Cadmium-doped crystals compared by change in volume per atom and distance to the site's neighbours

For 17 cadmium-doped crystals, the change in volume per atom and distance to the site's neighbours were calculated with VASP 6.6.1 at the PBE level and are given in the table.

| crystal | crystal structure | defect | change in volume (%) | mean distance to neighbours (Å) |
|---|---|---|---|---|
| Al3NiCu | P3m1 | Cd-doped, cell of 30 atoms | 1.4 | 2.76 |
| LaFe2BiO6 | R3 | Cd-doped, cell of 30 atoms | 3.7 | 2.27 |
| Ga3SbAsP | P3m1 | Cd-doped, cell of 24 atoms | 0.9 | 2.59 |
| InN | wurtzite | Cd-doped, cell of 36 atoms | 0.3 | 2.27 |
| AlGa | Aem2 | Cd-doped, cell of 32 atoms | 1.0 | 2.82 |
| BaAgAs | P6_3/mmc | Cd-doped, cell of 24 atoms | 1.1 | 2.72 |
| AlGaSbAs | P3m1 | Cd-doped, cell of 36 atoms | 0.6 | 2.73 |
| GaNi | CsCl type | Cd-doped, cell of 32 atoms | 1.5 | 2.66 |
| Mg2Pt | antifluorite | Cd-doped, cell of 24 atoms | 0.6 | 2.77 |
| AlGaInAs3 | P3m1 | Cd-doped, cell of 24 atoms | -0.5 | 2.62 |
| In2AsP | Cm | Cd-doped, cell of 24 atoms | -0.5 | 2.62 |
| Al3GaAsP3 | Pmm2 | Cd-doped, cell of 32 atoms | 1.3 | 2.55 |
| Al2GaN3 | P3m1 | Cd-doped, cell of 48 atoms | 1.5 | 2.16 |
| Sc3GaN4 | Pmm2 | Cd-doped, cell of 32 atoms | 1.9 | 2.34 |
| GaInSbAs | R3m | Cd-doped, cell of 28 atoms | -0.9 | 2.71 |
| ZnTe | zinc blende | Cd-doped, cell of 32 atoms | 1.3 | 2.83 |
| AlInO3 | R32 | Cd-doped, cell of 40 atoms | 0.4 | 2.30 |

The change in volume per atom ranges from -0.9 % for Cd-doped GaInSbAs to 3.7 % for Cd-doped LaFe2BiO6. A clear trend of the change in volume per atom with the distance to the site's neighbours is not found for these crystals. Cd-doped BaAgAs and Cd-doped GaInSbAs have nearly the same distance to the site's neighbours (2.72 Å and 2.71 Å) but clearly different changes in volume per atom (1.1 % and -0.9 %).